## Crystals of space group R3m: minimum direct gap and effective electron mass

The following table presents calculated values of the minimum direct gap and effective electron mass for 8 crystals of space group R3m. The calculations were performed in VASP 6.6.1 with optB86b-vdW. Structural relaxation had been carried out beforehand with PBEsol, and the resulting structures were used without further change. The mean atomic mass listed in the table is not a result of the calculations but follows directly from the chemical formula.

```json
[
  {"crystal": "CsGeI3", "minimum direct gap (eV)": 0.80, "electron mass (mₑ)": 0.2, "mean atomic mass (u)": 117.2},
  {"crystal": "InAlN2", "minimum direct gap (eV)": 0.89, "electron mass (mₑ)": 0.1, "mean atomic mass (u)": 42.5},
  {"crystal": "CdPbSeS", "minimum direct gap (eV)": 0.91, "electron mass (mₑ)": 0.2, "mean atomic mass (u)": 107.7},
  {"crystal": "VGaC2", "minimum direct gap (eV)": 1.37, "electron mass (mₑ)": 0.6, "mean atomic mass (u)": 36.2},
  {"crystal": "ScInN2", "minimum direct gap (eV)": 1.39, "electron mass (mₑ)": 0.2, "mean atomic mass (u)": 46.9},
  {"crystal": "BaCaTi2O6", "minimum direct gap (eV)": 2.30, "electron mass (mₑ)": 1.0, "mean atomic mass (u)": 36.9},
  {"crystal": "CaTi2PbO6", "minimum direct gap (eV)": 2.48, "electron mass (mₑ)": 1.1, "mean atomic mass (u)": 43.9},
  {"crystal": "Si3SnO8", "minimum direct gap (eV)": 3.17, "electron mass (mₑ)": 0.7, "mean atomic mass (u)": 27.6}
]
```

The effective electron mass ranges from 0.1 mₑ for InAlN2 to 1.1 mₑ for CaTi2PbO6. In most cases, a larger minimum direct gap is accompanied by a larger effective electron mass. InAlN2 departs from this tendency: its minimum direct gap is larger than that of CsGeI3 (0.89 eV against 0.80 eV), yet its effective electron mass is smaller (0.1 mₑ against 0.2 mₑ). The 3 crystals that contain oxygen have a mean effective electron mass of 0.9 mₑ, against 0.3 mₑ for the remaining crystals.